Computed minimum direct gaps for crystals of space group Cm

The minimum direct gaps below are computed values. We got them with LDA in Quantum ESPRESSO, for 9 crystals of space group Cm. We didn't relax the structures in this step. They'd been relaxed with PBEsol before. One column doesn't come from the calculations: the mean atomic mass. You get that from the formula.

```
crystal,minimum direct gap (eV),mean atomic mass (u)
KPH2SO3,4.48,19.02
ScAlO3,4.16,23.99
PbH2O2,2.45,48.24
Al4GaInN6,2.40,31.38
YAl4InN6,2.26,32.97
AlInO3,2.09,37.96
AlGa2AsP2,1.52,50.55
Sc2AlGaN4,1.41,30.33
Cd4HgTe5,0.17,128.82
```

For the minimum direct gap, the two ends are KPH2SO3 at 4.48 eV and Cd4HgTe5 at 0.17 eV. The mean atomic mass and the minimum direct gap mostly pull in opposite directions. The crystals with the higher mean atomic mass tend to have the smaller minimum direct gap. But look at PbH2O2 and Sc2AlGaN4. PbH2O2 has the higher mean atomic mass, 48.24 u against 30.33 u. Yet its minimum direct gap is larger: 2.45 eV against 1.41 eV. Split the table. The 4 crystals that contain oxygen have a mean minimum direct gap of 3.29 eV. The others have 1.55 eV.